The table lists the distance to the site's neighbours, change in volume per atom and substitution energy of 19 point defects in crystals that contain titanium, calculated with PET-OMat-S+D3(BJ) in UPET 0.3.1.

```
crystal     crystal structure                                                               defect  mean distance to neighbours (Å)  change in volume (%)  substitution energy (eV)
TiSiO4                  F-43m                                           Bi-doped, cell of 24 atoms                             2.16               −15.411                     6.567
Hf3TiSe3S5               P3m1                                           Nb-doped, cell of 48 atoms                             2.55                −0.011                     1.021
HfTiS4                  P-3m1                                           Sn-doped, cell of 24 atoms                             2.56                 3.089                     2.912
TiSn2Se5S                P3m1                                           Sb-doped, cell of 36 atoms                             2.95                 0.483                     1.410
PbTiO3                   P4mm                                           In-doped, cell of 30 atoms                             2.39                −1.005                     0.967
TiSnSeS3                 P3m1                                           Bi-doped, cell of 24 atoms                             2.97                 2.132                     1.733
TiPb2S6                 P-3m1                                           Ga-doped, cell of 36 atoms                             2.48                −2.738                    −0.744
Ti5Pd3Si8                  Pm                                           Ni-doped, cell of 32 atoms                             2.49                −1.029                     0.311
TiSnS4                  P-3m1  P-doped, −0.8% biaxial strain in the (0001) plane, cell of 24 atoms                             2.45                −1.060                     2.172
TiSiC2                   P3m1                                           Nb-doped, cell of 48 atoms                             2.04                 0.388                     0.590
TiSnF8                   Cmmm                                           Bi-doped, cell of 40 atoms                             2.17                 5.178                     6.940
Ba3HfTi2O9               Pmm2                                           Sr-doped, cell of 30 atoms                             2.87                −1.263                    −0.112
Ti2BrN2Cl                 R3m                                           Se-doped, cell of 24 atoms                             2.80                 0.119                     2.113
ZrTiS4                  P-3m1                                           Nb-doped, cell of 24 atoms                             2.48                −2.708                     1.561
ZrHfTi2O8                  P2                                           Ta-doped, cell of 24 atoms                             1.95                 2.250                     0.892
BaSrTi2O6                  Cm                                            K-doped, cell of 40 atoms                             2.86                −0.741                     3.551
ZrTi2Pb3O9                 Pm                                           Hf-doped, cell of 30 atoms                             2.05                 1.274                    −1.332
ZrTiSeS3                 P3m1                                           Sb-doped, cell of 24 atoms                             2.58                 1.336                     4.572
HfTiO4                  I-4m2                                           Zr-doped, cell of 30 atoms                             2.08                 0.303                     0.429
```

Bi-doped TiSnSeS3 tops the table in distance to the site's neighbours with 2.97 Å. Ta-doped ZrHfTi2O8 sits at the bottom with 1.95 Å. In this set the distance to the site's neighbours does not follow the substitution energy in any clear way. The mean distance to the site's neighbours is 2.76 Å over the 4 crystals that contain selenium and 2.39 Å over the others.

Defect energies refer to neutral defects, with atoms exchanged with the pure elements.